## Data for point defects in crystals that contain tin: gap between filled and empty levels and outward shift of the neighbours

In the table below, 8 point defects in crystals that contain tin are listed together with their gap between filled and empty levels and outward shift of the neighbours, which were calculated with PBE+D3(BJ) using VASP.

```
crystal     crystal structure                                                                        defect  gap between filled and empty levels (eV)  mean outward shift of neighbours (Å)
Sn2Se3S                  P3m1                                            Sn-on-S antisite, cell of 24 atoms                                       0.0                                   0.0
Sn3Se5S                  P3m1                                    Se vacancy (site 5 of 5), cell of 35 atoms                                       0.2                                   0.0
ZrSnSe2S2                P3m1                             Se-on-S antisite (next to 3 Zr), cell of 24 atoms                                       0.3                                   0.0
SnSeS                  P6_3mc  S-on-Se antisite, +1.6% biaxial strain in the (0001) plane, cell of 24 atoms                                       0.5                                   0.0
HfSnSe2S2                P3m1                             Se-on-S antisite (next to 3 Sn), cell of 24 atoms                                       0.6                                   0.0
HfSn3SeS7                P3m1                              Se-on-S antisite (site 4 of 7), cell of 36 atoms                                       0.6                                   0.0
PtSnS4                   P2/m                                            S-on-Pt antisite, cell of 24 atoms                                       0.8                                   0.1
SnPb2I4Br2               P3m1                             I-on-Br antisite (next to 3 Sn), cell of 36 atoms                                       2.0                                   0.1
```

The largest gap between filled and empty levels in the table is found for the I-on-Br antisite in SnPb2I4Br2 (2.0 eV), the smallest for the Sn-on-S antisite in Sn2Se3S (0.0 eV). Crystals with a larger gap between filled and empty levels mostly have a larger outward shift of the neighbours as well.